# Maximum atomic spin moment and Fermi velocity of crystals of two elements

In the following table, 6 crystals of two elements are compared by their maximum atomic spin moment and Fermi velocity. These values come from calculations with LDA in Quantum ESPRESSO. A separate method, PBE+D3(BJ), was used to relax the crystal structures before these calculations were made.

| crystal | structure | max. spin moment of an atom (μB) | mean Fermi velocity (×10⁵ m/s) |
|---|---|---|---|
| CrBr2 | CdI2 type | 3.526 | 1.474 |
| FeSe2 | CdI2 type | 1.314 | 2.042 |
| MnS | P4/nmm | 1.055 | 2.482 |
| CoS | P4/nmm | 0.284 | 2.637 |
| FeTe | P4/nmm | 2.064 | 2.983 |
| VSe2 | CdI2 type | 0.002 | 3.065 |

- As a rough trend, the Fermi velocity is lower for crystals whose maximum atomic spin moment is larger.
- FeTe departs from this tendency: its maximum atomic spin moment is larger than that of MnS (2.064 μB against 1.055 μB), yet its Fermi velocity is higher (2.983 ×10⁵ m/s against 2.482 ×10⁵ m/s).
- The largest maximum atomic spin moment is found for CrBr2 and the smallest for VSe2, with values of 3.526 μB and 0.002 μB.